The table lists the effective hole mass, band gap and effective electron mass of 11 crystals that contain tin, calculated with GLLB-SC in GPAW. All calculations start from structures relaxed with PBE. The column with the mean atomic mass follows from the formula alone.

```
crystal    structure  hole mass (mₑ)  band gap (eV)  mean atomic mass (u)  electron mass (mₑ)
SnC         wurtzite            0.22          1.193                  65.4                0.08
Ge3SnO8         Cmmm            2.18          2.596                  38.7                0.24
Si3Ge3SnC         Cm            0.18          0.455                  54.1                0.25
HfSn3O8         Pmmm            1.72          3.463                  55.2                0.31
SiSnC2        P6_3mc            0.50          2.096                  42.7                0.33
SiSnC2           R3m            0.41          1.932                  42.7                0.33
HfSn3C4        P-43m            0.89          2.884                  72.8                0.39
Si5SnC6         P31m            0.64          4.047                  27.6                0.41
ZnSn5Se6          R3            0.30          0.513                  94.4                0.55
SnPbCl4         R-3m            1.92          5.080                  78.0                0.56
TiSn3TeS7        R3m            0.86          0.417                  63.0                0.67
```

The largest effective hole mass belongs to Ge3SnO8 (2.18 mₑ). The smallest belongs to Si3Ge3SnC (0.18 mₑ). In general, the band gap is larger where the effective hole mass is larger. Ge3SnO8 does not follow this tendency: its effective hole mass is larger than that of Si5SnC6 (2.18 mₑ compared with 0.64 mₑ), yet its band gap is smaller (2.596 eV compared with 4.047 eV). Another case is TiSn3TeS7, whose effective hole mass (0.86 mₑ) is larger than that of SnC (0.22 mₑ), while its band gap (0.417 eV) is smaller than that of SnC (1.193 eV). Crystals that contain carbon, 6 in this table, reach a mean effective hole mass of 0.47 mₑ. The remaining crystals have a mean of 1.40 mₑ.